Collected below are 12 crystals that contain scandium and their minimum direct gap, effective electron mass, volume per atom and formation energy, each value the result of an LAK calculation in VASP.

| crystal | structure | minimum direct gap (eV) | electron mass (mₑ) | volume per atom (Å³) | formation energy (eV/atom) |
|---|---|---|---|---|---|
| SrSc2TiO6 | R32 | 2.5 | 1.205 | 13.0 | -3.4002 |
| KScZr2O6 | Pmm2 | 4.4 | 0.830 | 14.6 | -3.3777 |
| ScAlInN3 | P3m1 | 2.9 | 0.608 | 11.0 | -1.0125 |
| BaSrScSbO6 | R3 | 4.5 | 0.587 | 13.8 | -3.0336 |
| Sc2Ga2InN5 | R-3m | 2.8 | 0.508 | 11.1 | -0.8436 |
| YScGaN3 | Imm2 | 2.2 | 0.418 | 12.3 | -1.2625 |
| ScInBN3 | P3m1 | 2.1 | 0.408 | 10.1 | -0.0070 |
| ScTaPb2O6 | Pmm2 | 3.4 | 0.359 | 14.3 | -2.6969 |
| Sc2InB2N5 | R-3m | 1.5 | 0.336 | 9.6 | -0.0126 |
| YScAlN3 | P3m1 | 2.2 | 0.336 | 11.6 | -1.5947 |
| ScAl2In3N6 | P31m | 1.9 | 0.231 | 13.9 | -0.8545 |
| YScIn2N4 | Cm | 1.9 | 0.188 | 13.2 | -0.9502 |

SrSc2TiO6 tops the list for effective electron mass with 1.205 mₑ, while YScIn2N4 comes last with 0.188 mₑ. As a rule, minimum direct gap and effective electron mass rise together in this table. Not every pair fits. With a minimum direct gap of 4.5 eV, BaSrScSbO6 is ahead of SrSc2TiO6 at 2.5 eV, but its effective electron mass of 0.587 mₑ is smaller than the 1.205 mₑ of SrSc2TiO6. ScTaPb2O6 and Sc2Ga2InN5 break the pattern too: ScTaPb2O6 has the larger minimum direct gap of the two (3.4 eV against 2.8 eV), yet its effective electron mass of 0.359 mₑ is smaller than the 0.508 mₑ of Sc2Ga2InN5. Split the table in two. The 4 crystals that contain oxygen average 0.745 mₑ in effective electron mass, the remainder 0.379 mₑ.